# Table of outward shift of the neighbours, maximum shift of a host atom and defect formation energy for point defects in crystals that contain carbon

The table lists the outward shift of the neighbours, maximum shift of a host atom and defect formation energy of 15 point defects in crystals that contain carbon, calculated with PET-OMat-S in UPET 0.3.1.

```
crystal   crystal structure                                                               defect  mean outward shift of neighbours (Å)  max. shift of a host atom (Å)  defect formation energy (eV)
HfTaNbC3               P3m1                  C vacancy (next to 3 Hf and 3 Ta), cell of 23 atoms                                  0.06                          0.071                         0.894
Nb2CN                 P-3m1  C vacancy, +2% biaxial strain in the (0001) plane, cell of 35 atoms                                  0.02                          0.071                         1.034
Ti3CN2                P-3m1                                          C vacancy, cell of 23 atoms                                  0.08                          0.079                         1.052
Ge7C                  P-43m                          Ge vacancy (next to 4 Ge), cell of 31 atoms                                 -0.41                          0.464                         1.449
Zr5Al2C3               R-3m                    Al-on-Zr antisite (site 2 of 3), cell of 30 atoms                                 -0.02                          0.115                         1.980
Si4GeC3               P-4m2                     C-on-Si antisite (next to 2 C), cell of 32 atoms                                 -0.22                          0.339                         1.981
Si5SnC6                P3m1                     Si-on-C antisite (site 5 of 6), cell of 36 atoms                                  0.25                          0.290                         2.185
Hf8C5                  R-3m                            C vacancy (site 3 of 3), cell of 25 atoms                                  0.06                          0.060                         2.194
Si8Ge3C5                P-4                            C vacancy (site 4 of 4), cell of 31 atoms                                  0.09                          0.116                         2.225
MgGeCS                 Pmm2                                          S vacancy, cell of 31 atoms                                 -0.10                          0.319                         2.632
Ta3NbC4               Pm-3m                                         Nb vacancy, cell of 31 atoms                                 -0.02                          0.053                         3.517
TiTa3C4                Pmmm                           Ta vacancy (site 1 of 2), cell of 31 atoms                                  0.03                          0.053                         4.308
MoC                 WC type                                         Mo vacancy, cell of 35 atoms                                  0.09                          0.093                         5.091
Si3Sn2C5                R3m                           Si vacancy (site 3 of 3), cell of 29 atoms                                  0.40                          0.466                         6.519
Zr3NbC4                R-3m                           Zr vacancy (site 1 of 2), cell of 31 atoms                                  0.08                          0.085                         7.664
```

For the Ge vacancy in Ge7C and the Si vacancy in Si3Sn2C5, the maximum shift of a host atom is almost the same (0.464 Å and 0.466 Å), while the defect formation energy is 1.449 eV for the first and 6.519 eV for the second. The defect formation energy does not follow the maximum shift of a host atom in any recognisable way within this table. Taking the 4 crystals that contain germanium as a group, their mean maximum shift of a host atom is 0.309 Å, against 0.131 Å for all others. The defects are neutral, and their energies refer to atoms exchanged with the pure elements.